For 8 crystals that contain bismuth, the density of states near the Fermi level, maximum atomic spin moment and degree of spin polarisation near the Fermi level were calculated in FLEUR at the PBE level and are listed below. Structures used here had been relaxed beforehand with PBEsol. No calculation is behind the mean atomic mass. It is fixed by the formula.

```
crystal,structure,DOS within 0.2 eV of the Fermi level (states/eV per atom),max. spin moment of an atom (μB),mean atomic mass (u),degree of spin polarisation (%)
Ce2BiO2,I4/mmm,1.90,0.6,104.24,89.87
NiReBi,half-Heusler,1.13,1.6,151.29,48.58
BiFeO3,cubic perovskite,0.53,2.4,62.56,62.31
CrMoBiSb3,Pm,0.77,2.6,120.37,26.24
Na2Mn2BiAs,P4mm,0.66,3.4,73.29,17.95
BaMn2Bi2,I4/mmm,0.93,3.6,133.03,45.23
Mn2Cu2BiAs,P4mm,0.57,3.6,86.81,35.79
Gd2BiO2,I4/mmm,0.14,6.9,111.10,10.50
```

The largest maximum atomic spin moment in the table belongs to Gd2BiO2 (6.9 μB), the smallest to Ce2BiO2 (0.6 μB). Maximum atomic spin moment and degree of spin polarisation near the Fermi level tend to move in opposite directions here, with some exceptions. One exception: BaMn2Bi2 has the larger maximum atomic spin moment (3.6 μB against 2.6 μB for CrMoBiSb3), yet its degree of spin polarisation near the Fermi level (45.23 %) is higher than that of CrMoBiSb3 (26.24 %).